### Outward shift of the neighbours and maximum shift of a host atom across point defects in crystals that contain silicon

What the table holds is the outward shift of the neighbours and maximum shift of a host atom of 10 point defects in crystals that contain silicon, and every value comes from a PBEsol calculation run in GPAW 26.7.0.

| crystal | crystal structure | defect | mean outward shift of neighbours (Å) | max. shift of a host atom (Å) |
|---|---|---|---|---|
| SiGe7 | Pmm2 | Ge vacancy (site 1 of 5), +3% biaxial strain in the (100) plane, cell of 31 atoms | -0.193 | 0.4 |
| Mg2Si | antifluorite | Si-on-Mg antisite, cell of 24 atoms | -0.119 | 0.1 |
| Si5Ge3 | Amm2 | Ge vacancy (site 1 of 2), +4.5% biaxial strain in the (001) plane, cell of 31 atoms | -0.231 | 0.3 |
| W2MoSi6 | C222 | W vacancy, cell of 35 atoms | -0.080 | 0.1 |
| Si3Ge | Pmn2_1 | Ge vacancy, cell of 31 atoms | -0.372 | 0.5 |
| Si4GeC | Imm2 | C-on-Si antisite (next to 1 Ge and 3 Si), cell of 30 atoms | -0.299 | 0.4 |
| Si2GeSn | R3m | Si-on-Ge antisite, cell of 28 atoms | -0.045 | 0.0 |
| Si2Ge | Pm | Si vacancy (site 1 of 8), cell of 23 atoms | -0.144 | 0.5 |
| Li2MgSi | P-43m | Si-on-Mg antisite (next to 8 Li, 2 Mg and 4 Si), cell of 32 atoms | -0.055 | 0.1 |
| SiGe3 | R3m | Si-on-Ge antisite (next to 3 Ge and 1 Si), cell of 28 atoms | -0.040 | 0.0 |

There's a trend here: go to a larger maximum shift of a host atom and the outward shift of the neighbours tends to be smaller. One exception is the Si vacancy in Si2Ge against the Ge vacancy in Si5Ge3: the Si vacancy in Si2Ge has the larger maximum shift of a host atom (0.5 Å against 0.3 Å), yet its outward shift of the neighbours is larger, -0.144 Å against -0.231 Å.

If we take just the 7 crystals that contain germanium, their outward shift of the neighbours averages -0.189 Å, against -0.085 Å for the other crystals. Nothing in the table has an outward shift of the neighbours above that of the Si-on-Ge antisite in SiGe3, -0.040 Å, or below that of the Ge vacancy in Si3Ge, -0.372 Å.